### Distance to the site's neighbours and change in volume per atom for a set of point defects in crystals that contain germanium

This table holds calculated values of the distance to the site's neighbours and change in volume per atom for 12 point defects in crystals that contain germanium, obtained with MACE-MPA-0 in MACE.

| crystal | crystal structure | defect | mean distance to neighbours (Å) | change in volume (%) |
|---|---|---|---|---|
| Ga4GeO8 | C2/m | 12.5% Pb | 2.21 | 6.200 |
| Fe6Ge2B | P-62m | Sb-doped, cell of 27 atoms | 2.58 | 2.898 |
| Ca2Ge2Sn | P4/mbm | 12.5% Sb | 2.72 | 2.571 |
| V3Ge | Pm-3n | 8.33% Mo | 2.77 | 1.695 |
| Ge3C | P3m1 | Sb-doped, cell of 36 atoms | 2.58 | 1.649 |
| La2MgGeO6 | R-3 | Sb-doped, cell of 70 atoms | 1.99 | 1.214 |
| GeO2 | Pbcn | Ni-doped, cell of 24 atoms | 1.98 | 0.711 |
| Si3Ge3N8 | P-6 | O-doped, cell of 42 atoms | 1.89 | 0.313 |
| Mo3Ge | Pm-3n | Ga-doped, cell of 32 atoms | 2.78 | 0.116 |
| HfTiSiGe | Pmmm | 12.5% Ga | 2.84 | 0.077 |
| CuIrGeS4 | Imma | Al-doped, cell of 28 atoms | 2.42 | -0.552 |
| Si3Ge4Sn | Cm | 16.7% B | 2.18 | -4.835 |

The table shows no clear relation between the distance to the site's neighbours and the change in volume per atom. The distance to the site's neighbours ranges from 1.89 Å for O-doped Si3Ge3N8 to 2.84 Å for HfTiSiGe with 12.5% Ga. Ga4GeO8 with 12.5% Pb and Si3Ge4Sn with 16.7% B have nearly the same distance to the site's neighbours, 2.21 Å and 2.18 Å, but their change in volume per atom differs clearly: 6.200 % against -4.835 %. The 3 crystals that contain oxygen have a mean distance to the site's neighbours of 2.06 Å, the others a mean of 2.53 Å.